# Results for crystals that contain sulfur: elastic constant C11, minimum optical phonon frequency, elastic constant C44 and shear modulus

I computed the elastic constant C11, minimum optical phonon frequency, elastic constant C44 and shear modulus for 16 crystals that contain sulfur with PET-OMat-S, using UPET, and collect the results in the following table.

| crystal | structure | C11 (GPa) | min. optical phonon at Γ (cm⁻¹) | C44 (GPa) | shear modulus (GPa) |
|---|---|---|---|---|---|
| YCoS3 | cubic perovskite | 111.8 | −194.67 | 6 | 9 |
| NdFeS3 | cubic perovskite | 124.8 | −144.45 | 16 | 21 |
| Zn2SnS3 | P-3m1 | 102.4 | −88.75 | 29 | 28 |
| PbSnS3 | R3m | 71.0 | 15.28 | 3 | 9 |
| MgHg4SeS4 | R3m | 70.8 | 20.42 | 14 | 16 |
| CdCu3S4 | P3m1 | 90.6 | 32.46 | 10 | 14 |
| Nb2AlAsS4 | P-3m1 | 145.5 | 34.43 | 20 | 38 |
| ZnPbSeS | R3m | 63.9 | 36.99 | 10 | 14 |
| Mg5TeSe2S2 | I-4m2 | 71.9 | 46.49 | 21 | 15 |
| LiLu4InS8 | F-43m | 80.7 | 47.95 | 29 | 24 |
| WSnS4 | P-4m2 | 103.0 | 51.55 | 32 | 30 |
| MgTiIn2S6 | R3 | 115.1 | 64.31 | 20 | 25 |
| ZrZnCu2S4 | I-4 | 90.2 | 67.70 | 26 | 20 |
| MgCu2SiS4 | I-42m | 105.1 | 78.97 | 41 | 30 |
| PtS | P4_2/mmc | 168.5 | 106.42 | 32 | 34 |
| LiIrS2 | P-3m1 | 192.4 | 156.29 | 24 | 39 |

The minimum optical phonon frequency is highest for LiIrS2, with 156.29 cm⁻¹, and lowest for YCoS3, with −194.67 cm⁻¹. In most cases, the crystal with the higher minimum optical phonon frequency also has the higher elastic constant C44. I note an exception in ZnPbSeS and Zn2SnS3: ZnPbSeS has the higher minimum optical phonon frequency (36.99 cm⁻¹, against −88.75 cm⁻¹ for Zn2SnS3), while its elastic constant C44 of 10 GPa is lower than the 29 GPa of Zn2SnS3. In the table I list one phonon frequency as negative. That is how an imaginary frequency is written, and it means the structure is not stable in this form.